Crystals of space group I4/mmm: basal-plane thermal expansion coefficient at 300 K, elastic constant C13 and transverse speed of sound

Using PBEsol as implemented in VASP, the basal-plane thermal expansion coefficient at 300 K, elastic constant C13 and transverse speed of sound of 10 crystals of space group I4/mmm were calculated. The results are shown below.

```
crystal	basal-plane thermal expansion coefficient at 300 K (×10⁻⁶/K)	C13 (GPa)	transverse speed of sound (km/s)
Ca2As	23.05	20.9	3.167
Rb2HgO2	39.47	21.0	1.493
Cs2HgO2	45.30	21.4	1.274
K2HgO2	37.56	21.4	1.796
Na2HgO2	35.66	22.9	1.948
BaCu2Se2	28.37	47.3	1.906
TiGa3	13.98	52.9	3.447
NbGa3	10.62	58.1	3.463
Sc3InN4	8.63	122.2	5.027
Sc2AlN3	13.70	130.0	6.266
```

The basal-plane thermal expansion coefficient at 300 K is largest for Cs2HgO2 and smallest for Sc3InN4, with values of 45.30 ×10⁻⁶/K and 8.63 ×10⁻⁶/K. Taken as a whole, the table shows a tendency for the transverse speed of sound to be lower in crystals whose basal-plane thermal expansion coefficient at 300 K is larger. For Na2HgO2 (basal-plane thermal expansion coefficient at 300 K 35.66 ×10⁻⁶/K, transverse speed of sound 1.948 km/s) and BaCu2Se2 (basal-plane thermal expansion coefficient at 300 K 28.37 ×10⁻⁶/K, transverse speed of sound 1.906 km/s), the tendency fails: the larger basal-plane thermal expansion coefficient at 300 K belongs to Na2HgO2, yet its transverse speed of sound is higher.